### Point defects in crystals that contain beryllium, calculated distance to the site's neighbours and gap between filled and empty levels

Table lists 7 point defects in crystals that contain beryllium with distance to the site's neighbours and gap between filled and empty levels, calculated with r2SCAN+D3(BJ) in the unnamed plane-wave code.

```
crystal      crystal structure                      defect  mean distance to neighbours (Å)  gap between filled and empty levels (eV)
Zn4BeTe2Se3               Imm2  Al-doped, cell of 30 atoms                           2.5509                                     0.000
BeCdSn2P4                  I-4  Sb-doped, cell of 32 atoms                           2.5501                                     0.000
BeCdSn2As4               I-42m  Mg-doped, cell of 40 atoms                           2.5381                                     0.291
BeCdHgSe3                 P3m1  Al-doped, cell of 24 atoms                           2.4970                                     0.000
BeAg2SiS4                  I-4  Sb-doped, cell of 40 atoms                           2.4962                                     0.261
BeCl2                     Ibam  Se-doped, cell of 30 atoms                           2.2063                                     1.575
BeTe               zinc blende                     6.25% S                           2.1736                                     2.281
```

The 3 crystals that contain cadmium average 0.097 eV in gap between filled and empty levels. The others average 1.029 eV. In most rows a larger distance to the site's neighbours goes with a smaller gap between filled and empty levels. Counterexample: distance to the site's neighbours of Mg-doped BeCdSn2As4 is larger than that of Al-doped BeCdHgSe3 (2.5381 Å, 2.4970 Å), yet the gap between filled and empty levels of Mg-doped BeCdSn2As4 is larger (0.291 eV, 0.000 eV).